Calculated net spin moments per atom of crystals that contain platinum

For this exercise we took 8 crystals that contain platinum and calculated their net spin moments per atom with SCAN, using VASP. The results are in the table. The structures used here came from an earlier relaxation with r2SCAN. The mean atomic mass depended only on the formula, so it was not part of the calculated results.

```json
[
  {"crystal": "CoPt2RuSi4", "structure": "Pm", "net moment per atom (μB)": 0.0, "mean atomic mass (u)": 82.81},
  {"crystal": "VPt4Ge", "structure": "P-6m2", "net moment per atom (μB)": 0.3, "mean atomic mass (u)": 150.65},
  {"crystal": "Ni3Pt", "structure": "Cu3Au type", "net moment per atom (μB)": 0.7, "mean atomic mass (u)": 92.79},
  {"crystal": "CoPt", "structure": "P4/mmm", "net moment per atom (μB)": 1.2, "mean atomic mass (u)": 127.01},
  {"crystal": "Co6NiPt", "structure": "Pmm2", "net moment per atom (μB)": 1.5, "mean atomic mass (u)": 75.92},
  {"crystal": "Co7Pt", "structure": "Fm-3m", "net moment per atom (μB)": 1.7, "mean atomic mass (u)": 75.95},
  {"crystal": "Fe12CoNiPt2", "structure": "I4/mmm", "net moment per atom (μB)": 2.4, "mean atomic mass (u)": 73.62},
  {"crystal": "Fe6CoPt", "structure": "P4/mmm", "net moment per atom (μB)": 2.4, "mean atomic mass (u)": 73.64}
]
```

The net spin moment per atom and the mean atomic mass tended to move in opposite directions. Crystals whose net spin moment per atom was larger mostly had a mean atomic mass that was lower. The trend did not hold for every pair. CoPt had the larger net spin moment per atom (1.2 μB against 0.0 μB), yet its mean atomic mass (127.01 u) was higher than that of CoPt2RuSi4 (82.81 u).